Minimum direct gap, Debye temperature and elastic constant C44 of crystals that contain phosphorus

This table gives minimum direct gap, Debye temperature and elastic constant C44 for 11 crystals that contain phosphorus. Calculations done in the unnamed code at the r2SCAN level.

```
crystal     structure  minimum direct gap (eV)  elastic Debye temperature (K)  C44 (GPa)
GaIn2As2P        P3m1                     0.15                          288.3      30.22
CsCd4P3          R-3m                     0.32                          237.1      20.45
GaInSbP           R3m                     0.36                          284.4      29.08
Ga2CuPSe2       I-4m2                     0.56                          328.2      49.34
YCd4PO4        P4/mmm                     0.61                          330.1      32.60
IrP3             Im-3                     0.66                          544.2     125.43
Al6Sb3As2P       P3m1                     0.88                          353.8      33.20
AlGa2In3P6       P31m                     1.42                          367.6      34.52
Al2GaAs2P        P3m1                     1.87                          418.1      42.48
GaPO4             I-4                     5.84                          340.6      20.38
AlPO4             I-4                     6.50                          422.9      17.08
```

Largest value of minimum direct gap is for AlPO4 (6.50 eV). Smallest is for GaIn2As2P (0.15 eV). Trend: larger minimum direct gap, higher Debye temperature. It holds for most rows, not all. GaPO4 is an exception with respect to IrP3. Its minimum direct gap is larger (5.84 eV against 0.66 eV), but its Debye temperature is lower (340.6 K against 544.2 K). Of these crystals, 3 contain oxygen. Their minimum direct gaps average 4.32 eV, against 0.78 eV for the others.